The calculations used PET-MAD-S 1.6 in UPET and cover 7 crystals of three elements. For each, the table gives the minimum optical phonon frequency, Young's modulus and density.

| crystal | structure | min. optical phonon at Γ (cm⁻¹) | Young's modulus (GPa) | density (g/cm³) |
|---|---|---|---|---|
| CuAg5Sb2 | Pmm2 | 32.6 | 46.38 | 9.4 |
| Ta2MoSi6 | C222 | 131.3 | 342.09 | 8.3 |
| AgInTe2 | P-4m2 | 32.3 | 33.62 | 5.8 |
| LiSbSe2 | R-3m | −26.6 | 60.50 | 5.1 |
| Mg6Te5Se | Cmmm | −69.1 | 76.55 | 4.7 |
| CaAlAs | P3m1 | 163.1 | 77.06 | 3.2 |
| Na2HCl | R-3m | 128.3 | 34.40 | 1.9 |

The minimum optical phonon frequency does not follow the density in any clear way here. The density is highest for CuAg5Sb2 and lowest for Na2HCl.

Negative entries in the table denote imaginary phonon frequencies. An imaginary frequency shows that the structure is not stable in this form.